In this round I calculated substitution energy and gap between filled and empty levels for 8 point defects in crystals that contain zirconium using Quantum ESPRESSO 7.5 with LDA, and I list the values here.

| crystal | crystal structure | defect | substitution energy (eV) | gap between filled and empty levels (eV) |
|---|---|---|---|---|
| ZrTiO4 | I-4m2 | Ta-doped, −1% biaxial strain in the (001) plane, cell of 30 atoms | 0.80 | 0.0 |
| ZrTiPb2S2O4 | I4mm | Br-doped, cell of 30 atoms | 0.65 | 0.0 |
| Zr3HfO8 | Pmm2 | F-doped, cell of 24 atoms | 1.55 | 0.0 |
| ZrO2 | P4_2/nmc | Bi-doped, cell of 24 atoms | 8.48 | 0.1 |
| ZrTiPb2O6 | P4mm | V-doped, cell of 40 atoms | 2.28 | 0.2 |
| ZrGeO4 | F222 | As-doped, +1.5% biaxial strain in the (110) plane, cell of 30 atoms | 7.44 | 0.3 |
| ZrBrN | – | P-doped, sheet, cell of 24 atoms | 3.56 | 1.2 |
| BaZrO3 | cubic perovskite | Sn-doped, cell of 40 atoms | 5.22 | 3.3 |

I see a general tendency for a higher substitution energy to go with a larger gap between filled and empty levels. The trend fails for Bi-doped ZrO2 and P-doped ZrBrN. Bi-doped ZrO2 leads in substitution energy, 8.48 eV to 3.56 eV, and yet its gap between filled and empty levels of 0.1 eV is smaller than the 1.2 eV of P-doped ZrBrN. For the defects, which are neutral, I give energies for atoms exchanged with the pure elements.